For 9 crystals of space group P4/mmm, the table gives the Fermi velocity and density as calculated with RPBE in Quantum ESPRESSO 7.5.

```
crystal  mean Fermi velocity (×10⁵ m/s)  density (g/cm³)
Al2RhRu                             5.6            7.808
Al2CuRh                             6.7            6.660
ZrMoN2                              4.7            7.931
HfGeN2                              6.9            9.505
Al2RhIr                             4.4           10.475
ZrHfN2                              9.6           10.230
TaCo2Ru                             3.1           12.569
TaCu2Ru                             3.4           11.960
TaNi2Ru                             2.4           12.321
```

Where the Fermi velocity is higher, the density tends to be lower. ZrHfN2 and Al2RhRu break the tendency. The Fermi velocity is higher for ZrHfN2 (9.6 ×10⁵ m/s, against 5.6 ×10⁵ m/s), while the density is higher for ZrHfN2 (10.230 g/cm³, against 7.808 g/cm³). The density ranges from 6.660 g/cm³ for Al2CuRh to 12.569 g/cm³ for TaCo2Ru. The mean density comes to 12.283 g/cm³ for the 3 crystals that contain tantalum, against 8.768 g/cm³ for the rest.